### Elastic constant C33, mean nearest-neighbour distance, shear modulus and Debye temperature of crystals of space group I4/m

Unnamed-code calculations with r2SCAN provided the elastic constant C33, mean nearest-neighbour distance, shear modulus and Debye temperature of the 12 crystals of space group I4/m in the table.

```json
[
  {"crystal": "ThAl4C4", "C33 (GPa)": 400.16, "mean nearest-neighbour distance (Å)": 2.07, "shear modulus (GPa)": 113.4, "elastic Debye temperature (K)": 632.41},
  {"crystal": "ThIn4C4", "C33 (GPa)": 301.00, "mean nearest-neighbour distance (Å)": 2.28, "shear modulus (GPa)": 50.6, "elastic Debye temperature (K)": 323.73},
  {"crystal": "Cu4W", "C33 (GPa)": 270.75, "mean nearest-neighbour distance (Å)": 2.50, "shear modulus (GPa)": 36.0, "elastic Debye temperature (K)": 255.35},
  {"crystal": "Ni4W", "C33 (GPa)": 346.16, "mean nearest-neighbour distance (Å)": 2.51, "shear modulus (GPa)": 106.0, "elastic Debye temperature (K)": 436.60},
  {"crystal": "Ti5Se4", "C33 (GPa)": 167.24, "mean nearest-neighbour distance (Å)": 2.60, "shear modulus (GPa)": 44.9, "elastic Debye temperature (K)": 356.40},
  {"crystal": "Nb5Se4", "C33 (GPa)": 204.55, "mean nearest-neighbour distance (Å)": 2.64, "shear modulus (GPa)": 54.8, "elastic Debye temperature (K)": 335.04},
  {"crystal": "Sn4S5", "C33 (GPa)": 107.01, "mean nearest-neighbour distance (Å)": 2.69, "shear modulus (GPa)": 22.0, "elastic Debye temperature (K)": 246.04},
  {"crystal": "Hf5Se4", "C33 (GPa)": 172.40, "mean nearest-neighbour distance (Å)": 2.75, "shear modulus (GPa)": 50.8, "elastic Debye temperature (K)": 263.01},
  {"crystal": "CrPt4", "C33 (GPa)": 302.41, "mean nearest-neighbour distance (Å)": 2.76, "shear modulus (GPa)": 70.8, "elastic Debye temperature (K)": 266.44},
  {"crystal": "TaPt4", "C33 (GPa)": 373.96, "mean nearest-neighbour distance (Å)": 2.77, "shear modulus (GPa)": 96.3, "elastic Debye temperature (K)": 290.23},
  {"crystal": "Zr5Se4", "C33 (GPa)": 149.89, "mean nearest-neighbour distance (Å)": 2.77, "shear modulus (GPa)": 34.5, "elastic Debye temperature (K)": 275.14},
  {"crystal": "Au4W", "C33 (GPa)": 209.14, "mean nearest-neighbour distance (Å)": 2.83, "shear modulus (GPa)": 31.3, "elastic Debye temperature (K)": 168.84}
]
```

Where the elastic constant C33 is higher, the shear modulus is mostly higher too. Cu4W departs from this tendency: its elastic constant C33 is higher than that of Hf5Se4 (270.75 GPa against 172.40 GPa), yet its shear modulus is lower (36.0 GPa against 50.8 GPa).

The elastic constant C33 neither rises nor falls throughout the series Ti5Se4 167.24 GPa, Zr5Se4 149.89 GPa, Hf5Se4 172.40 GPa, where a single element moves down its group. The mean elastic constant C33 is 173.52 GPa for the 4 crystals that contain selenium and 288.82 GPa for the rest. ThAl4C4 has the highest elastic constant C33 in the table, 400.16 GPa. The lowest value, 107.01 GPa, belongs to Sn4S5.